For 19 crystals of two elements, we calculated the density of states near the Fermi level, density and mean nearest-neighbour distance with r2SCAN+SOC as implemented in the unnamed code.

<table>
<tr><th>crystal</th><th>structure</th><th>DOS within 0.2 eV of the Fermi level (states/eV per atom)</th><th>density (g/cm³)</th><th>mean nearest-neighbour distance (Å)</th></tr>
<tr><td>PtBi</td><td>NiAs type</td><td>0.48</td><td>14.59</td><td>2.82</td></tr>
<tr><td>ThBi</td><td>CsCl type</td><td>1.11</td><td>12.02</td><td>3.41</td></tr>
<tr><td>Ti2Mo</td><td>I4/mmm</td><td>1.53</td><td>6.45</td><td>2.69</td></tr>
<tr><td>PtSn</td><td>NiAs type</td><td>0.35</td><td>12.87</td><td>2.74</td></tr>
<tr><td>IrRu</td><td>P-3m1</td><td>0.95</td><td>17.53</td><td>2.66</td></tr>
<tr><td>Nb2Mo</td><td>I4/mmm</td><td>0.88</td><td>9.11</td><td>2.78</td></tr>
<tr><td>VW3</td><td>Fm-3m</td><td>0.38</td><td>16.43</td><td>2.70</td></tr>
<tr><td>PtAs</td><td>NiAs type</td><td>0.51</td><td>12.62</td><td>2.62</td></tr>
<tr><td>Nb8Sn</td><td>I4/mmm</td><td>1.09</td><td>8.61</td><td>2.84</td></tr>
<tr><td>Hf2Mo</td><td>I4/mmm</td><td>1.29</td><td>12.68</td><td>2.84</td></tr>
<tr><td>ThPb</td><td>P4/mmm</td><td>0.49</td><td>12.17</td><td>3.42</td></tr>
<tr><td>ThPb</td><td>I4_1/amd</td><td>0.89</td><td>11.88</td><td>3.30</td></tr>
<tr><td>ThPb</td><td>CsCl type</td><td>1.21</td><td>12.08</td><td>3.40</td></tr>
<tr><td>PdRu</td><td>P-3m1</td><td>1.27</td><td>12.12</td><td>2.66</td></tr>
<tr><td>PdTe</td><td>NiAs type</td><td>0.49</td><td>8.93</td><td>2.81</td></tr>
<tr><td>CoTe2</td><td>CdI2 type</td><td>0.48</td><td>7.48</td><td>2.54</td></tr>
<tr><td>AsTe2</td><td>CdI2 type</td><td>0.62</td><td>6.50</td><td>2.93</td></tr>
<tr><td>NiTe2</td><td>CdI2 type</td><td>0.53</td><td>7.41</td><td>2.58</td></tr>
<tr><td>RuMo</td><td>P-3m1</td><td>0.99</td><td>11.13</td><td>2.68</td></tr>
</table>

The data give no clear sign that the density of states near the Fermi level depends on the density. A mean density of states near the Fermi level of 1.17 states/eV per atom is found for the 4 crystals that contain molybdenum, while the other crystals average 0.72 states/eV per atom. The density of states near the Fermi level is highest for Ti2Mo and lowest for PtSn.